We start from a table of 19 crystals with the antifluorite structure. The columns give the elastic constant C44, lattice parameter a and elastic constant C12, which were obtained from SevenNet-0 calculations run in SevenNet.

```
crystal  C44 (GPa)  a (Å)  C12 (GPa)
In2Cd            8  6.988       37.1
Mg2Pb           16  6.925       25.2
Mg2Sb           11  6.882       29.9
Mg2Sn           17  6.815       29.0
In2Au            8  6.690       40.3
K2O              8  6.470        3.8
Mg2Ge           19  6.418       33.5
Mg2Si           23  6.363       40.8
Ga2Au           15  6.211       59.9
Hf2Co            1  6.188       99.9
Al2Au           21  6.064       97.7
Al2Pt           36  5.948      112.3
Al2Cu           31  5.768       84.9
Pd2Si           42  5.744      133.8
Cu2Ge           21  5.666      100.3
Al2Ni           40  5.629       95.4
Be2Ge           22  5.443       79.6
Fe2Ni           33  5.426      115.7
Co2P            54  5.172      162.8
```

As a rule, a larger lattice parameter a tends to come with a lower elastic constant C44 in this table, though not in every case. An exception appears with Mg2Pb and Hf2Co. Although Mg2Pb has the larger lattice parameter a (6.925 Å against 6.188 Å), its elastic constant C44 of 16 GPa is higher than the 1 GPa of Hf2Co. The 4 crystals that contain aluminium have a mean elastic constant C44 of 32 GPa. For the others, the mean is 20 GPa. Of all the crystals listed, Co2P has the highest elastic constant C44, 54 GPa, while Hf2Co has the lowest, 1 GPa. A simple case is Mg2Si 23 GPa, Mg2Ge 19 GPa, Mg2Sn 17 GPa, Mg2Pb 16 GPa. Moving down the group, the elastic constant C44 decreases at every step.